## Worked example on crystals that contain selenium: band gap and effective electron mass

We calculated the band gap and effective electron mass for 11 crystals that contain selenium with PBE in GPAW 26.7.0. The results are given in the table. We took the crystal structures as previously relaxed with PBEsol. Unlike the other columns, the mean atomic mass was not calculated but taken from the chemical formula.

| crystal | structure | mean atomic mass (u) | band gap (eV) | electron mass (mₑ) |
|---|---|---|---|---|
| Pb4SeS3 | Imma | 125.49 | 0.3 | 0.14 |
| CdPbSe2 | P3m1 | 119.39 | 0.9 | 0.35 |
| Bi2SeS2 | Pnma | 112.21 | 1.0 | 0.30 |
| Mn2BiSbSe4I2 | Cm | 101.03 | 0.4 | 0.96 |
| ZrHfSn2Se8 | C2 | 94.91 | 0.8 | 0.64 |
| Ga2HgSe4 | I-4 | 93.70 | 1.1 | 0.11 |
| Ag2SeBr6 | Fm-3m | 86.02 | 0.9 | 0.25 |
| MgCdSe2 | R-3m | 73.66 | 0.6 | 0.23 |
| ScAlGa2Se6 | R3 | 68.52 | 0.8 | 0.09 |
| BPSe4 | I-4 | 59.61 | 1.0 | 0.85 |
| Na5InSe4 | P2_1/m | 54.57 | 1.5 | 0.21 |

Knowing the mean atomic mass of a crystal in this set did not tell us much about its effective electron mass. Of all entries, Mn2BiSbSe4I2 had the largest effective electron mass (0.96 mₑ) and ScAlGa2Se6 the smallest effective electron mass (0.09 mₑ). With a mean atomic mass of 94.91 u, ZrHfSn2Se8 was close to Ga2HgSe4 at 93.70 u. Their effective electron masses, however, were clearly apart, at 0.64 mₑ and 0.11 mₑ.